Let us work through a set of 7 crystals of space group P4/mmm. Their mean nearest-neighbour distance and density of states near the Fermi level were calculated with VASP at the PBE+rVV10L level and are listed below.

| crystal | mean nearest-neighbour distance (Å) | DOS within 0.2 eV of the Fermi level (states/eV per atom) |
|---|---|---|
| HfMoSe4 | 2.75 | 0.48 |
| HfNbC2 | 2.28 | 0.31 |
| ZrNbC2 | 2.29 | 0.32 |
| Ba2TiTaO6 | 2.18 | 0.24 |
| TiTaW2 | 2.78 | 1.23 |
| NiCu6Pt | 2.54 | 0.49 |
| TiNbC2 | 2.21 | 0.33 |

As a rule, mean nearest-neighbour distance and density of states near the Fermi level move together in this table. A larger mean nearest-neighbour distance tends to come with a higher density of states near the Fermi level, though not in every case. An exception appears with HfMoSe4 and NiCu6Pt. Although HfMoSe4 has the larger mean nearest-neighbour distance (2.75 Å against 2.54 Å), its density of states near the Fermi level of 0.48 states/eV per atom is lower than the 0.49 states/eV per atom of NiCu6Pt. The highest density of states near the Fermi level in the table belongs to TiTaW2 (1.23 states/eV per atom). The lowest belongs to Ba2TiTaO6 (0.24 states/eV per atom). Going down the group in the series TiNbC2 0.33 states/eV per atom, ZrNbC2 0.32 states/eV per atom, HfNbC2 0.31 states/eV per atom, the density of states near the Fermi level drops steadily from one crystal to the next.